Point defects in crystals that contain oxygen: gap between filled and empty levels, maximum shift of a host atom and outward shift of the neighbours

For 17 point defects in crystals that contain oxygen, gap between filled and empty levels, maximum shift of a host atom and outward shift of the neighbours were calculated with r2SCAN, using VASP. The results are tabulated below.

| crystal | crystal structure | defect | gap between filled and empty levels (eV) | max. shift of a host atom (Å) | mean outward shift of neighbours (Å) |
|---|---|---|---|---|---|
| IrO2 | – | Ir vacancy, sheet, cell of 35 atoms | 0.00 | 0.37 | 0.37 |
| MnRh2O4 | spinel | Rh vacancy, cell of 27 atoms | 0.00 | 0.24 | 0.18 |
| Y2ScAlO6 | R-3 | Y vacancy, cell of 39 atoms | 0.36 | 0.32 | 0.18 |
| BeO | P4_2/mnm | Be vacancy, cell of 31 atoms | 0.00 | 0.17 | 0.14 |
| TiCd2SnO6 | R3 | Cd vacancy (site 1 of 2), cell of 39 atoms | 0.10 | 0.16 | 0.10 |
| Ba2ZrSnO6 | P4/mmm | Ba vacancy, cell of 29 atoms | 0.00 | 0.12 | 0.09 |
| ZrHfTi2O8 | P2 | Zr-on-Ti antisite (site 2 of 2), cell of 24 atoms | 3.47 | 0.15 | 0.09 |
| Sr2MnO4 | I4/mmm | Sr vacancy, cell of 27 atoms | 0.00 | 0.21 | 0.08 |
| SiGeO4 | Cmmm | Ge vacancy, cell of 23 atoms | 0.00 | 0.11 | 0.08 |
| Al2GaInO6 | R3 | Ga-on-Al antisite (site 2 of 2), cell of 40 atoms | 3.88 | 0.07 | 0.05 |
| MgZnO2 | R-3m | O vacancy (next to 6 Mg), cell of 31 atoms | 0.70 | 0.02 | 0.02 |
| HfSiSn2O8 | Immm | Hf-on-Sn antisite, cell of 24 atoms | 3.11 | 0.03 | 0.00 |
| HfO2 | I4_1/amd | O vacancy, cell of 29 atoms | 1.77 | 0.04 | -0.01 |
| SiO2 | rutile | O vacancy, cell of 23 atoms | 4.24 | 0.08 | -0.05 |
| Rb3CuO2 | P2_1/c | O vacancy (6-fold site), cell of 23 atoms | 1.22 | 0.20 | -0.06 |
| YPO4 | I4_1/amd | O vacancy, cell of 35 atoms | 4.57 | 0.16 | -0.15 |
| MgZnCd2O4 | Pm | Zn-on-Cd antisite (site 2 of 2), cell of 32 atoms | 1.04 | 0.23 | -0.19 |

Averaged over the 3 crystals that contain hafnium, gap between filled and empty levels is 2.78 eV. Over the remaining crystals it is 1.15 eV. As a rule, the gap between filled and empty levels is smaller in crystals whose outward shift of the neighbours is larger. The Ga-on-Al antisite in Al2GaInO6 and the Zn-on-Cd antisite in MgZnCd2O4 break the pattern. Outward shift of the neighbours: 0.05 Å for the Ga-on-Al antisite in Al2GaInO6, -0.19 Å for the Zn-on-Cd antisite in MgZnCd2O4. Gap between filled and empty levels: 3.88 eV for the Ga-on-Al antisite in Al2GaInO6, 1.04 eV for the Zn-on-Cd antisite in MgZnCd2O4, so the gap between filled and empty levels of the Ga-on-Al antisite in Al2GaInO6 is larger.